# Minimum direct gap, effective hole mass and effective electron mass of crystals of three elements

Calculated values (rVV10, Quantum ESPRESSO) of the minimum direct gap, effective hole mass and effective electron mass for 8 crystals of three elements follow. Structures had been relaxed with PBEsol before these calculations.

| crystal | structure | minimum direct gap (eV) | hole mass (mₑ) | electron mass (mₑ) |
|---|---|---|---|---|
| GaIn2P3 | I-4m2 | 0.741 | 0.14 | 0.06 |
| KBrO3 | R3m | 3.560 | 1.38 | 0.65 |
| KLaS2 | R-3m | 2.759 | 0.77 | 0.65 |
| Mg2As2O7 | C2/m | 3.207 | 1.35 | 0.39 |
| HfTiO4 | R-3m | 1.856 | 0.66 | 1.02 |
| Cd2As2O7 | C2/m | 1.996 | 1.59 | 0.27 |
| LaYO3 | P-3m1 | 3.861 | 8.57 | 1.04 |
| Be4Te3Se | P-4m2 | 1.794 | 0.30 | 0.35 |

Of all entries, LaYO3 has the largest effective electron mass, at 1.04 mₑ, and GaIn2P3 the smallest, at 0.06 mₑ. On the whole, sorting by minimum direct gap also sorts by effective electron mass, with some departures. Mg2As2O7 and HfTiO4 do not fit. The minimum direct gap is larger for Mg2As2O7 (3.207 eV against 1.856 eV), while the effective electron mass of Mg2As2O7 is smaller (0.39 mₑ against 1.02 mₑ). For the 5 crystals that contain oxygen, the mean effective electron mass is 0.67 mₑ, against 0.35 mₑ for the others.